## Worked example: effective electron mass and band gap of crystals that contain gallium

For this exercise we take 15 crystals that contain gallium and tabulate their effective electron mass and band gap, values that were calculated with r2SCAN using GPAW 26.7.0. The calculations were done on structures relaxed beforehand with a separate method, PBE. Note that the column for the mean atomic mass comes from the formula alone and not from the calculations.

```
crystal     structure  mean atomic mass (u)  electron mass (mₑ)  band gap (eV)
LiGaO2       P4_12_12                    27               0.413          3.796
Ga2InB3N6        P3m1                    31               0.508          0.885
AlGa2As2P        P3m1                    58               0.101          1.237
Al5GaN6            R3                    24               0.290          4.264
GaBO3            R-3c                    26               0.526          4.386
BaLaGaO4         I4mm                    59               0.624          3.510
GaCuS2          I-42d                    49               0.156          1.035
GaInB2N4           Pm                    33               0.358          2.184
Al2Ga3InP6         Pm                    47               0.310          1.809
ZnGa4HgS8          C2                    57               0.225          2.065
AlGaSbAs         P3m1                    73               0.128          0.605
Ga5InP6            Cm                    54               0.168          1.452
AlGaInN3           Cc                    42               0.196          2.017
YGaO3            R-3c                    41               0.511          4.349
Al2GaSbAs2      I-4m2                    66               0.093          1.222
```

Of all the crystals in the table, BaLaGaO4 has the largest effective electron mass, 0.624 mₑ, and Al2GaSbAs2 the smallest, 0.093 mₑ. Broadly speaking, the crystals with a larger effective electron mass are also those with a larger band gap, though the link is a tendency rather than a rule.

A case that runs against it is Ga2InB3N6, whose effective electron mass of 0.508 mₑ exceeds the 0.196 mₑ of AlGaInN3, while its band gap of 0.885 eV is smaller than the value for AlGaInN3, 2.017 eV. For the 4 crystals that contain oxygen, the effective electron mass averages 0.518 mₑ, whereas the remaining crystals have a mean of 0.230 mₑ. Compare Ga2InB3N6 and YGaO3. Their effective electron mass is almost equal (0.508 mₑ and 0.511 mₑ), while the band gap is 0.885 eV for the first and 4.349 eV for the second.